We calculate the density and mean nearest-neighbour distance of 11 crystals of space group I4/mcm. We use LDA and run the calculations in VASP. The table below shows the results. LDA tends to underestimate volumes slightly. As a result, its densities are slightly too high.

```
crystal  density (g/cm³)  mean nearest-neighbour distance (Å)
InTlTe2             7.85                                 2.98
InSbSe2             6.59                                 2.89
TlS                 8.11                                 2.73
LiInSe2             5.27                                 2.73
InAgSe2             7.31                                 2.72
In2Cu               8.79                                 2.71
Al5Rh               4.10                                 2.54
Pd3Ge              11.41                                 2.52
NbV4Si3             5.98                                 2.42
PbTiO3              8.56                                 2.09
EuTiO3              7.32                                 2.05
```

The density ranges from 4.10 g/cm³ for Al5Rh to 11.41 g/cm³ for Pd3Ge. Compare the mean nearest-neighbour distance with the density. No clear trend links them in this set.